## Table of band gap, mean nearest-neighbour distance, density and density of states near the Fermi level for crystals that contain magnesium

This entry collects band gap, mean nearest-neighbour distance, density and density of states near the Fermi level of 9 crystals that contain magnesium, each obtained with PBE+D3 in CP2K.

```
crystal                band gap (eV)  mean nearest-neighbour distance (Å)  density (g/cm³)  DOS within 0.2 eV of the Fermi level (states/eV per atom)
La2MgCu2 (P4/mbm)              0.000                                 2.92             5.88                                                        0.9
SrMg (CsCl type)               0.000                                 3.62             2.54                                                        0.8
MgCuPCl (P4/mmm)               0.000                                 2.47             3.64                                                        0.7
MgCuPBr (P4/mmm)               0.000                                 2.61             4.39                                                        0.6
MgCuPI (P4/mmm)                0.000                                 2.74             4.85                                                        0.6
MgSnSb2 (Ima2)                 0.000                                 2.99             5.82                                                        0.5
MgAuSn (half-Heusler)          0.000                                 2.81             8.27                                                        0.3
MgAg (CsCl type)               0.000                                 2.90             5.86                                                        0.3
MgAl2Cu (Cmcm)                 0.000                                 2.52             3.62                                                        0.3
```

Among these crystals, the highest density belongs to MgAuSn and the lowest density to SrMg. The density and the density of states near the Fermi level show no clear relation in this table.

Some of these crystals exist only on paper. Calculations of this kind leave open whether they can be made.